The table lists the band gap, mean nearest-neighbour distance and density of 17 crystals of space group P-4m2, calculated with WC in SIESTA 5.4.2.

| crystal | band gap (eV) | mean nearest-neighbour distance (Å) | density (g/cm³) |
|---|---|---|---|
| Ni2AsBr | 0.00 | 2.312 | 6.348 |
| Li2NbSe2 | 0.00 | 2.572 | 4.178 |
| GaInSb2 | 0.00 | 2.723 | 5.534 |
| Cu3PtAs2 | 0.00 | 2.489 | 10.007 |
| NiPdPt2Si2 | 0.00 | 2.415 | 11.540 |
| Li2FeCoP2 | 0.00 | 2.330 | 4.077 |
| HgCdSe2 | 0.00 | 2.663 | 6.679 |
| LiInSnSb2 | 0.00 | 2.975 | 4.898 |
| Li2CrSe2 | 0.00 | 2.548 | 3.544 |
| In4Sb3N | 0.00 | 2.621 | 5.978 |
| In4Sb3P | 0.00 | 2.744 | 5.463 |
| In4Sb3As | 0.00 | 2.773 | 5.599 |
| ZnHgS2 | 0.63 | 2.407 | 6.048 |
| MgCdO2 | 1.00 | 2.051 | 4.952 |
| AlInP2 | 1.52 | 2.433 | 3.657 |
| LuTaO4 | 1.99 | 2.077 | 10.520 |
| GaAlN2 | 2.86 | 1.914 | 4.693 |

Sorting by the band gap leaves the density without a clear pattern. Replacing one element by the next heavier one in its group does not shift the density steadily: In4Sb3N 5.978 g/cm³, In4Sb3P 5.463 g/cm³, In4Sb3As 5.599 g/cm³. Split by whether they contain lithium, the crystals differ in mean density: 4.174 g/cm³ for those 4, 6.694 g/cm³ for the others. At 11.540 g/cm³, the density of NiPdPt2Si2 is the highest in the set, and at 3.544 g/cm³, that of Li2CrSe2 is the lowest.